## Crystals of the NiAs type: lattice parameter c and elastic constant C11

This brief covers 7 crystals of the NiAs type. Their lattice parameter c and elastic constant C11, as listed in the table, were calculated with LDA in SIESTA.

| crystal | c (Å) | C11 (GPa) |
|---|---|---|
| CdSe | 6.539 | 101.91 |
| AuSn | 5.527 | 120.47 |
| WN | 5.609 | 631.64 |
| PdS | 5.644 | 170.40 |
| HfN | 5.357 | 574.67 |
| PdTe | 5.562 | 156.11 |
| NbS | 6.567 | 289.09 |

No clear relation between lattice parameter c and elastic constant C11 is evident in this table. WN and PdTe have nearly the same lattice parameter c (5.609 Å and 5.562 Å) but clearly different values of elastic constant C11 (631.64 GPa and 156.11 GPa). The highest elastic constant C11 in the table belongs to WN (631.64 GPa). The lowest belongs to CdSe (101.91 GPa).